This table contains 12 crystals of three elements and their Young's modulus, Poisson's ratio, volume per atom and density, each calculated with PET-MAD-S 1.6+D3(BJ) in UPET.

| crystal | Young's modulus (GPa) | Poisson's ratio | volume per atom (Å³) | density (g/cm³) |
|---|---|---|---|---|
| HfSi3O8 (P2/m) | 445.5 | 0.23 | 8.839 | 6.117 |
| ScB7N8 (Cm) | 206.2 | 0.27 | 9.370 | 2.577 |
| Sc5In3N8 (Cmm2) | 321.2 | 0.23 | 11.653 | 6.067 |
| Al2PN (R3m) | 172.3 | 0.27 | 14.712 | 2.792 |
| RbYF4 (R-3m) | 72.4 | 0.29 | 16.739 | 4.139 |
| Ga5InS6 (Cm) | 53.3 | 0.26 | 22.140 | 4.099 |
| Sn4SeS7 (Pm) | 56.0 | 0.26 | 23.301 | 4.622 |
| Au2BrCl (I-4m2) | 7.2 | 0.44 | 26.010 | 8.129 |
| Hg4Se3S (Cm) | 27.0 | 0.30 | 26.738 | 8.317 |
| AlGa4Sb5 (I-4) | 71.2 | 0.27 | 28.550 | 5.320 |
| PTeI (P3m1) | 39.6 | 0.25 | 29.621 | 5.335 |
| AlIn4Sb5 (R3m) | 57.2 | 0.29 | 33.288 | 5.463 |

Of the crystals listed, HfSi3O8 has the highest Young's modulus (445.5 GPa) and Au2BrCl the lowest Young's modulus (7.2 GPa). In most cases, a larger volume per atom goes with a lower Young's modulus. AlIn4Sb5 and Au2BrCl run against this tendency: AlIn4Sb5 has the larger volume per atom (33.288 Å³ against 26.010 Å³), yet its Young's modulus is higher (57.2 GPa against 7.2 GPa). Likewise, AlGa4Sb5 has a larger volume per atom than Ga5InS6 (28.550 Å³ and 22.140 Å³, respectively), while the Young's modulus of AlGa4Sb5 (71.2 GPa) is higher than that of Ga5InS6 (53.3 GPa). Averaged over the 3 crystals that contain nitrogen, the Young's modulus is 233.2 GPa, against 92.2 GPa for the rest.